Calculated gap between filled and empty levels and maximum atomic spin moment of point defects in crystals that contain silicon

For this part of the work we calculated the gap between filled and empty levels and maximum atomic spin moment of 10 point defects in crystals that contain silicon, using PBEsol as implemented in CP2K 2026.2, and the results are collected in the table below. All calculations start from structures that had previously been relaxed with HSE06.

```
crystal    crystal structure                        defect  gap between filled and empty levels (eV)  max. spin moment of an atom (μB)
ZnCu2SiS4             Pmn2_1    In-doped, cell of 32 atoms                                      0.00                               0.4
HfSiO4              I4_1/amd    Ir-doped, cell of 48 atoms                                      0.48                               0.7
Si3N4                 P6_3/m    Mn-doped, cell of 42 atoms                                      0.04                               2.6
SiN2                    Pa-3    Rh-doped, cell of 48 atoms                                      0.12                               0.5
ZrSiO4              I4_1/amd    Bi-doped, cell of 48 atoms                                      0.45                               0.4
BaSi2                   Pnma    Fe-doped, cell of 48 atoms                                      0.33                               3.3
MgSiO3                  C2/c     B-doped, cell of 40 atoms                                      0.45                               0.7
Bi2SiO5               Cmc2_1    Ge-doped, cell of 32 atoms                                      0.94                               0.7
SiO2                  P3_221    Mg-doped, cell of 27 atoms                                      0.63                               0.5
SiGe4SnN8                I-4  Ge vacancy, cell of 27 atoms                                      0.00                               0.8
```

As far as this table shows, the maximum atomic spin moment and the gap between filled and empty levels vary independently of each other. If we group together the 5 crystals that contain oxygen, their mean maximum atomic spin moment comes to 0.6 μB, while the other crystals average 1.5 μB.